## Table of density, volume per atom and density of states near the Fermi level for crystals that contain copper

Calculations with PBEsol in VASP give the density, volume per atom and density of states near the Fermi level of the 9 crystals that contain copper shown in the table.

| crystal | structure | density (g/cm³) | volume per atom (Å³) | DOS within 0.2 eV of the Fermi level (states/eV per atom) |
|---|---|---|---|---|
| LaCuSb2 | P4/nmm | 7.71 | 24.0 | 0.306 |
| ZnCu2PbSe4 | I-4 | 6.33 | 23.4 | 0.309 |
| Cu3SbSe4 | I-42m | 5.87 | 22.2 | 0.325 |
| CuAu3Si4 | P2/m | 9.56 | 16.7 | 0.338 |
| NiCuPd4Sn2 | Pmmm | 10.98 | 14.8 | 0.389 |
| CuIr | P-1 | 15.66 | 13.6 | 1.264 |
| Cu2AgRh | P4/mmm | 10.64 | 13.2 | 0.607 |
| Ga2CuSnN4 | P-6m2 | 6.50 | 12.1 | 0.212 |
| Co2NiCuO4 | P2/m | 6.65 | 9.5 | 0.465 |

The highest density in the table belongs to CuIr, with 15.66 g/cm³. The lowest belongs to Cu3SbSe4, with 5.87 g/cm³. As a rule, though not without exception, a crystal with a higher density of states near the Fermi level also has a higher density. The trend does not hold for every pair. Cu3SbSe4 has the higher density of states near the Fermi level (0.325 states/eV per atom against 0.306 states/eV per atom), yet its density is lower than that of LaCuSb2 (5.87 g/cm³ against 7.71 g/cm³). Another counterexample follows from the values for Co2NiCuO4 and CuAu3Si4. The density of states near the Fermi level is 0.465 states/eV per atom for Co2NiCuO4 and 0.338 states/eV per atom for CuAu3Si4, and the density is 6.65 g/cm³ for Co2NiCuO4 and 9.56 g/cm³ for CuAu3Si4, so Co2NiCuO4 has the higher density of states near the Fermi level but its density is lower. The calculations leave open whether each of these crystals can be made. Some exist only on paper.